I calculated the shear modulus, elastic constant C12, elastic constant C33 and mean nearest-neighbour distance for 14 crystals of four elements with SevenNet-0, using SevenNet 0.13.0, and put the results in the table below.

| crystal | structure | shear modulus (GPa) | C12 (GPa) | C33 (GPa) | mean nearest-neighbour distance (Å) |
|---|---|---|---|---|---|
| ScAl2SbO6 | R3 | 76 | 127 | 214 | 1.958 |
| SrMnTeO6 | P312 | 39 | 79 | 99 | 2.011 |
| Mn6GeSnC2 | P4/mmm | 42 | 172 | 311 | 2.063 |
| K2TiWO6 | P4/mmm | 103 | 81 | 265 | 2.106 |
| Ca2TaSnO6 | P4/mmm | 60 | 132 | 304 | 2.190 |
| ZrHf3Mo2N6 | R3 | 95 | 147 | 592 | 2.225 |
| Ti4W2CN | P-3m1 | 64 | 187 | 348 | 2.275 |
| LaLuY2O6 | P3m1 | 27 | 141 | 153 | 2.308 |
| Zn2Hg2SeS3 | P3m1 | 15 | 44 | 96 | 2.450 |
| In3SbAsN | P3m1 | 10 | 47 | 91 | 2.461 |
| TaWMoP3 | R3 | 65 | 159 | 369 | 2.469 |
| Ti4CrFe2Ir | R3m | 36 | 194 | 223 | 2.551 |
| SmMn2AlAs | I4mm | 25 | 84 | 123 | 2.563 |
| TaWMoAs3 | P3m1 | 48 | 144 | 282 | 2.578 |

Broadly, the crystals with a higher shear modulus are the ones with a higher elastic constant C33, though there are exceptions. One exception is ScAl2SbO6 compared with Mn6GeSnC2: the shear modulus of ScAl2SbO6 is higher (76 GPa against 42 GPa), but its elastic constant C33 is lower, at 214 GPa against 311 GPa. K2TiWO6 and Ti4W2CN are another exception: K2TiWO6 has the higher shear modulus (103 GPa against 64 GPa), but its elastic constant C33 is lower (265 GPa against 348 GPa). At the top end for shear modulus is K2TiWO6 with 103 GPa. At the bottom is In3SbAsN with 10 GPa. The 3 crystals that contain arsenic have a mean shear modulus of 28 GPa. The rest come to 57 GPa.